**Table of mean nearest-neighbour distance and effective electron mass: sheets that contain tin**

This table holds the mean nearest-neighbour distance and effective electron mass of 16 sheets that contain tin, calculated with PBE+D3(BJ) in VASP.

```
crystal             form  mean nearest-neighbour distance (Å)  electron mass (mₑ)
Sn3Se4S2    single layer                               2.6533               0.337
Sn2SeS3     single layer                               2.6064               0.360
GeSn2Se6        2 layers                               2.6221               0.288
Sn3PbO4         2 layers                               2.2273               0.401
SnIBr       single layer                               3.0696               0.295
TiSn2S6     single layer                               2.5037               0.771
ZnSnTe2     single layer                               2.7149               0.322
HgSnSe2         2 layers                               2.6435               0.295
ZnSnSe2         2 layers                               2.5658               0.434
Pt2Sn2SeS7      2 layers                               2.4578               0.765
SnS2            4 layers                               2.5823               0.361
PtSnS4      single layer                               2.4276               0.517
ZnSn5O6         2 layers                               2.1618               0.692
SnSeS           2 layers                               2.6421               0.338
SnSe2           2 layers                               2.7301               0.309
ZnSn3O4         2 layers                               2.1207               0.801
```

Sorting by effective electron mass roughly reverses the order by mean nearest-neighbour distance, since larger effective electron masses tend to come with smaller mean nearest-neighbour distances. I note ZnSnTe2 against GeSn2Se6 as an exception: the effective electron mass is 0.322 mₑ vs. 0.288 mₑ, so the effective electron mass of ZnSnTe2 is larger, while its mean nearest-neighbour distance, 2.7149 Å, is larger than the 2.6221 Å I get for GeSn2Se6. I see the same break in the pattern for TiSn2S6 compared with Sn3PbO4. TiSn2S6 has a larger effective electron mass, 0.771 mₑ to 0.401 mₑ, while its mean nearest-neighbour distance (2.5037 Å) is larger than that of Sn3PbO4 (2.2273 Å). ZnSn3O4 has the largest effective electron mass in the table, 0.801 mₑ, and GeSn2Se6 has the smallest effective electron mass, 0.288 mₑ. The 3 crystals that contain oxygen have a mean effective electron mass of 0.631 mₑ, the others one of 0.415 mₑ.